### Computed maximum zone-centre phonon frequency without LO shift, Young's modulus and mean nearest-neighbour distance of crystals of space group P-6m2

Gathered in the table are 11 crystals of space group P-6m2, together with their maximum zone-centre phonon frequency without LO shift, Young's modulus and mean nearest-neighbour distance as calculated with the unnamed plane-wave code using rVV10.

| crystal | max. phonon at Γ, no LO shift (cm⁻¹) | Young's modulus (GPa) | mean nearest-neighbour distance (Å) |
|---|---|---|---|
| VSbS4 | 346 | 39.48 | 2.5547 |
| ZrWTe2S2 | 383 | 29.77 | 2.7263 |
| NbWSe4 | 295 | 68.15 | 2.6053 |
| Ti3WTe8 | 264 | 44.21 | 2.8060 |
| HfMoS4 | 406 | 59.80 | 2.5109 |
| TiMoTe4 | 269 | 49.02 | 2.7908 |
| TiMo3S8 | 436 | 76.53 | 2.4392 |
| TaSbS4 | 370 | 49.12 | 2.6021 |
| BN | 1329 | 226.82 | 1.4528 |
| WMoSe4 | 330 | 80.01 | 2.5715 |
| GePbC2 | 737 | 74.12 | 2.0558 |

Taken together, the entries show the mean nearest-neighbour distance falling as the Young's modulus grows in most cases, so that a higher Young's modulus mostly goes with a smaller mean nearest-neighbour distance. One pair that goes against it is NbWSe4 and VSbS4. Although NbWSe4 has the higher Young's modulus, 68.15 GPa compared with 39.48 GPa, its mean nearest-neighbour distance of 2.6053 Å is larger than the 2.5547 Å of VSbS4. The highest Young's modulus in the set belongs to BN (226.82 GPa), and the lowest to ZrWTe2S2 (29.77 GPa).